Listed below are 9 crystals of three elements together with their bulk modulus and Young's modulus. Each value is the result of a BLYP calculation performed in VASP.

```
crystal         structure  bulk modulus (GPa)  Young's modulus (GPa)
HfGeO4               Cmmm               195.4                  271.6
BaTiO3   cubic perovskite               153.1                  244.1
V2FeW             Heusler               214.9                  243.0
V2FeMo            Heusler               206.7                  235.5
BaTaO3   cubic perovskite               166.0                  222.9
BaZrO3   cubic perovskite               141.3                  217.4
TiNbAl2            P4/mmm               116.9                  145.1
LiZnP        half-Heusler                54.7                  104.9
LiZnAs       half-Heusler                46.3                   83.5
```

As a rule, the crystals whose Young's modulus is higher are also those whose bulk modulus is higher. The tendency is not without exceptions. The tendency does not hold for HfGeO4 and V2FeW: with 271.6 GPa the Young's modulus of HfGeO4 is higher than the 243.0 GPa of V2FeW, while the bulk modulus of HfGeO4, 195.4 GPa, is lower than that of V2FeW, 214.9 GPa. At the two ends of the range in Young's modulus are LiZnAs, with 83.5 GPa, and HfGeO4, with 271.6 GPa.